### A table of crystals of two elements with their degrees of spin polarisation near the Fermi level

We calculated the degrees of spin polarisation near the Fermi level of 13 crystals of two elements with BLYP in SIESTA, and the table collects the results. All structures were taken after a relaxation with PBE. The mean atomic mass is not a result of the calculations. It follows from the formula.

| crystal | mean atomic mass (u) | degree of spin polarisation (%) |
|---|---|---|
| Co3Ir2 (Immm) | 112 | 27.19 |
| Fe4Pd (R-3m) | 66 | 68.31 |
| CrSe (NiAs type) | 65 | 34.34 |
| Ni3Cu (Cmmm) | 60 | 67.38 |
| Fe3Ge (Cu3Au type) | 60 | 42.54 |
| FeB (Pnma) | 33 | 65.27 |
| Fe4Co (I4/m) | 56 | 8.14 |
| GaRu3 (P6_3/mmc) | 93 | 11.90 |
| FeCu3 (Fm-3m) | 62 | 47.11 |
| Fe5W3 (Im-3m) | 104 | 38.83 |
| Mn3Ge (Cu3Au type) | 59 | 48.05 |
| Fe4Co (R-3m) | 56 | 11.84 |
| Fe4Pt (R-3m) | 84 | 57.94 |

Sorting the crystals by mean atomic mass gives no clear pattern in their degree of spin polarisation near the Fermi level. Of all entries, Fe4Pd has the highest degree of spin polarisation near the Fermi level (68.31 %) and Fe4Co (I4/m) has the lowest (8.14 %). Fe4Pd and CrSe have nearly the same mean atomic mass, 66 u and 65 u, but clearly different degrees of spin polarisation near the Fermi level, 68.31 % and 34.34 %. The 3 crystals that contain cobalt have a mean degree of spin polarisation near the Fermi level of 15.72 %, the others one of 48.17 %.